### Computed lattice parameter a, Young's modulus and formation energy for crystals of space group Imm2

We calculated the lattice parameter a, Young's modulus and formation energy of 16 crystals of space group Imm2 with LDA, running the calculations in CP2K. The table gathers the results.

<table>
<tr><th>crystal</th><th>a (Å)</th><th>Young's modulus (GPa)</th><th>formation energy (eV/atom)</th></tr>
<tr><td>Si2Ge2PbC</td><td>3.80</td><td>157</td><td>0.30</td></tr>
<tr><td>Si5C</td><td>3.51</td><td>199</td><td>0.13</td></tr>
<tr><td>Si3GeSn2</td><td>4.05</td><td>110</td><td>0.11</td></tr>
<tr><td>SiGe</td><td>3.88</td><td>149</td><td>0.02</td></tr>
<tr><td>Si5Ge</td><td>3.83</td><td>158</td><td>0.01</td></tr>
<tr><td>In3Sb2P</td><td>4.42</td><td>66</td><td>-0.12</td></tr>
<tr><td>In3As2P</td><td>4.23</td><td>77</td><td>-0.21</td></tr>
<tr><td>Al2GaSb2As</td><td>4.21</td><td>89</td><td>-0.24</td></tr>
<tr><td>AlGa2SbAs2</td><td>4.09</td><td>100</td><td>-0.27</td></tr>
<tr><td>Cd2HgTe2S</td><td>4.44</td><td>41</td><td>-0.34</td></tr>
<tr><td>Ga3As2P</td><td>3.92</td><td>122</td><td>-0.36</td></tr>
<tr><td>Al3As2P</td><td>3.94</td><td>113</td><td>-0.54</td></tr>
<tr><td>Al4GaP5</td><td>3.84</td><td>128</td><td>-0.59</td></tr>
<tr><td>ZnCd2S3</td><td>3.96</td><td>63</td><td>-0.75</td></tr>
<tr><td>Al3P2N</td><td>3.57</td><td>158</td><td>-0.85</td></tr>
<tr><td>Al3PN2</td><td>3.28</td><td>214</td><td>-1.20</td></tr>
</table>

There is a tendency here, though not a strict law. A larger lattice parameter a generally goes with a lower Young's modulus. The trend breaks for Al2GaSb2As and ZnCd2S3: Al2GaSb2As has a larger lattice parameter a (4.21 Å, against 3.96 Å for ZnCd2S3), but the Young's modulus of Al2GaSb2As is higher, at 89 GPa against 63 GPa. Going down a group for one element does not always move the Young's modulus one way, as Al3As2P 113 GPa, Ga3As2P 122 GPa, In3As2P 77 GPa shows.